### Density of states near the Fermi level, formation energy and lattice parameter a of crystals of space group P4mm that contain nitrogen

Listed below are 6 crystals of space group P4mm that contain nitrogen with their density of states near the Fermi level, formation energy and lattice parameter a, as calculated with PBE in VASP.

| crystal | DOS within 0.2 eV of the Fermi level (states/eV per atom) | formation energy (eV/atom) | a (Å) |
|---|---|---|---|
| Ba2Hf2N3F3 | 0.117 | -2.1829 | 4.26 |
| ZrHf3C2N2 | 0.203 | -1.4267 | 3.25 |
| Nb2CrWN2 | 0.329 | -0.7774 | 3.06 |
| Zr2HfTaN4 | 0.343 | -1.5277 | 3.21 |
| Ta3V3N4 | 0.479 | -0.9207 | 3.03 |
| ZrRu2MoN2 | 0.831 | 0.2004 | 3.02 |

A larger lattice parameter a mostly went together with a lower density of states near the Fermi level. An exception was Zr2HfTaN4: its lattice parameter a of 3.21 Å was larger than the 3.06 Å of Nb2CrWN2, yet its density of states near the Fermi level, 0.343 states/eV per atom, was higher than that of Nb2CrWN2, 0.329 states/eV per atom. The largest lattice parameter a was calculated for Ba2Hf2N3F3, at 4.26 Å, and the smallest lattice parameter a for ZrRu2MoN2, at 3.02 Å.